The table lists the defect formation energy and maximum shift of a host atom of 15 point defects in crystals that contain thallium, calculated with PBE in VASP 6.6.1.

| crystal | crystal structure | defect | defect formation energy (eV) | max. shift of a host atom (Å) |
|---|---|---|---|---|
| RbTl2Bi | I4/mmm | Rb vacancy, −0.8% biaxial strain in the (001) plane, cell of 31 atoms | 0.6 | 0.318 |
| TlBi2 | P6/mmm | Bi-on-Tl antisite, cell of 36 atoms | 0.6 | 0.030 |
| NaTlO2 | R-3m | Na vacancy, cell of 27 atoms | 3.8 | 0.129 |
| KTlI2 | P4/mmm | Cu interstitial, cell of 33 atoms | 2.1 | 0.469 |
| Tl3AsSe3 | R3m | As-on-Se antisite, cell of 28 atoms | 1.6 | 0.122 |
| TlBiF4 | P2_1 | Tl-on-Bi antisite, cell of 24 atoms | 2.5 | 0.155 |
| Ti3TlN | Pm-3m | Tl vacancy, cell of 34 atoms | 2.0 | 0.029 |
| Tl3ICl2 | P-6m2 | Tl vacancy (7-fold site), cell of 23 atoms | 1.9 | 0.591 |
| VTlC2 | R3m | Tl interstitial, cell of 29 atoms | 1.7 | 1.813 |
| Tl2SnAs2S6 | P-3 | S-on-Tl antisite, cell of 33 atoms | 1.9 | 0.379 |
| TlCl | rock salt | Cl vacancy, cell of 31 atoms | 3.1 | 0.102 |
| ZnGaTlO4 | R3m | O vacancy (next to 1 Ga), cell of 27 atoms | 2.4 | 0.469 |
| TlBiSe2 | R-3m | Bi-on-Tl antisite, cell of 28 atoms | 1.4 | 0.203 |
| Sr2TlAsI2 | P-6m2 | As-on-Tl antisite, +0.75% biaxial strain in the (0001) plane, cell of 24 atoms | 2.5 | 0.133 |
| Y3ZnTlP4 | P-43m | Zn vacancy, cell of 35 atoms | 2.8 | 0.214 |

In the table, the Tl vacancy in Ti3TlN has the smallest maximum shift of a host atom, 0.029 Å, and the Tl interstitial in VTlC2 the largest, 1.813 Å. The maximum shift of a host atom does not follow the defect formation energy in any clear way.